Formation energy and density of crystals of space group R3m that contain antimony

In the following table, 11 crystals of space group R3m that contain antimony are compared by their formation energy and density. These values come from calculations with PBEsol in VASP 6.6.1.

| crystal | formation energy (eV/atom) | density (g/cm³) |
|---|---|---|
| SrZrNi2Sb2 | -0.707 | 6.94 |
| TiCdSb2 | 0.120 | 6.53 |
| NbSbF | -1.059 | 6.51 |
| CdPbSbP | 0.211 | 6.22 |
| In3B2Sb3As2 | 0.476 | 5.76 |
| In7Sb6As | -0.082 | 5.66 |
| In7Sb5As2 | -0.088 | 5.65 |
| Ga3In4Sb6As | -0.092 | 5.62 |
| In5SbAsP3 | -0.141 | 5.18 |
| Ga8SbP5N2 | -0.192 | 4.77 |
| Al2Ga5Sb4P3 | -0.191 | 4.67 |

Knowing the density of a crystal here does not say much about its formation energy. Of the crystals in the table, In3B2Sb3As2 has the highest formation energy, at 0.476 eV/atom, and NbSbF has the lowest formation energy, at -1.059 eV/atom. Calculations of this kind say nothing about whether all of these crystals can be made, and a few of them are known only on paper.